### Elastic constant C11, elastic constant C12 and density across crystals that contain palladium

Using MACE 0.3.16 with MACE-MPA-0, the elastic constant C11, elastic constant C12 and density were calculated for 9 crystals that contain palladium, and the results are collected below.

| crystal | C11 (GPa) | C12 (GPa) | density (g/cm³) |
|---|---|---|---|
| PdIrRuSi6 (P3m1) | 203 | 155.96 | 6.656 |
| FeAuPd6 (P4/mmm) | 198 | 140.83 | 12.007 |
| Fe2Co2Pd (R3m) | 300 | 133.91 | 8.870 |
| Pd2SiGe (Pmm2) | 137 | 112.53 | 8.688 |
| ZnNiPd2 (P4/mmm) | 239 | 62.70 | 10.077 |
| Ga3In5Pd4 (P-43m) | 90 | 61.53 | 7.924 |
| Ag4Hg4Pd (I4/mmm) | 84 | 60.59 | 12.584 |
| YPdBi (half-Heusler) | 124 | 51.12 | 8.804 |
| Ga6AgPd (P4/mmm) | 58 | 48.95 | 6.963 |

In terms of elastic constant C12, PdIrRuSi6 (155.96 GPa) and Ga6AgPd (48.95 GPa) mark the two ends of the range. Elastic constant C11 and elastic constant C12 broadly go together in this set, with a higher elastic constant C11 usually matched by a higher elastic constant C12. Fe2Co2Pd and PdIrRuSi6 run against this tendency. The elastic constant C11 of Fe2Co2Pd is higher (300 GPa against 203 GPa), yet its elastic constant C12 is lower (133.91 GPa against 155.96 GPa).